Below are electron affinity, minimum direct gap and ionisation energy for 14 films with (100) faces that contain oxygen, as obtained from calculations with r2SCAN in the unnamed plane-wave code.

| crystal | crystal structure | film | electron affinity (eV) | minimum direct gap (eV) | ionisation energy (eV) |
|---|---|---|---|---|---|
| MgBi2O6(100) | P4_2/mnm | 4.9 Å | 6.978 | 1.2 | 8.128 |
| SnSiO4(100) | I-4 | 13.1 Å | 5.162 | 3.2 | 8.318 |
| Zr5Ti5S2O18(100) | – | 10 Å, S at the surface | 4.762 | 2.7 | 7.492 |
| GaInO3(100) | C2/m | 12.7 Å | 4.460 | 2.5 | 6.926 |
| SrCu2O3(100) | Pmmn | 8.0 Å | 4.163 | 0.2 | 4.309 |
| KLaTi2O6(100) | I-42m | 8.2 Å | 3.653 | 2.7 | 6.354 |
| YTaO4(100) | P2_1 | 15.3 Å | 3.620 | 3.4 | 7.027 |
| Sr2SO3(100) | – | 10 Å, S at the surface | 3.275 | 2.2 | 5.480 |
| ZnAlNO(100) | Pca2_1 | 5.5 Å | 3.059 | 2.6 | 5.591 |
| ThGeO4(100) | I4_1/amd | 10.9 Å | 2.921 | 4.4 | 7.290 |
| Sr2HfSnO6(100) | I4/m | 5.8 Å | 2.056 | 3.7 | 5.610 |
| SrO2(100) | Cmcm | 12.9 Å | 1.333 | 3.0 | 4.267 |
| Ba2Sr2P2O(100) | I4/mmm | 9.6 Å | 1.327 | 0.9 | 2.265 |
| Ba2ZrO4(100) | I4/mmm | 4.2 Å | 0.724 | 3.3 | 3.992 |

Crystals with a larger electron affinity tend to have a higher ionisation energy as well. The tendency does not hold for SrCu2O3(100) compared with ThGeO4(100). With electron affinity values of 4.163 eV and 2.921 eV, their ionisation energies are 4.309 eV and 7.290 eV, so the ionisation energy of SrCu2O3(100) is lower.